Calculations with r2SCAN, run in the unnamed code, supplied the Fermi velocity, density, volume per atom and density of states near the Fermi level of the 10 crystals of space group R3m collected in the table below.

```
crystal  mean Fermi velocity (×10⁵ m/s)  density (g/cm³)  volume per atom (Å³)  DOS within 0.2 eV of the Fermi level (states/eV per atom)
ZrTiSi                            2.532             4.73                  19.6                                                      0.442
TiWC                              2.601            10.69                  12.6                                                      0.650
ZrVC                              3.215             6.15                  13.9                                                      0.790
TiWGe                             3.259            10.55                  16.0                                                      0.853
V2GaC                             3.262             6.49                  11.8                                                      0.526
NbVSiC                            3.526             5.94                  12.9                                                      0.902
GaCuTe2                           3.872             5.86                  27.5                                                      0.152
ZrAgS2                            4.781             5.61                  19.5                                                      0.392
Nb2GaC                            4.983             7.71                  14.4                                                      0.379
SnTeS                             5.699             5.51                  28.0                                                      0.644
```

At one end of the range stands TiWC, whose density of 10.69 g/cm³ is the highest here. At the other end is ZrTiSi, with 4.73 g/cm³. As a rule, crystals with a higher density here have a smaller volume per atom, though the pattern is not without exceptions. The comparison between TiWGe and NbVSiC breaks the pattern. The density is 10.55 g/cm³ for TiWGe and 5.94 g/cm³ for NbVSiC, but the volume per atom of TiWGe, 16.0 Å³, is larger than the 12.9 Å³ found for NbVSiC. Although TiWGe has the larger volume per atom, it is still denser than NbVSiC. The reason is simply that its atoms are heavier, with an average mass of 101.4 u compared with 46.0 u. Close as NbVSiC and GaCuTe2 are in density (5.94 g/cm³ and 5.86 g/cm³), they stand well apart in volume per atom: 12.9 Å³ for NbVSiC, 27.5 Å³ for GaCuTe2. Taken as a group, the 3 crystals that contain titanium reach an average density of 8.66 g/cm³, whereas the rest average 6.18 g/cm³.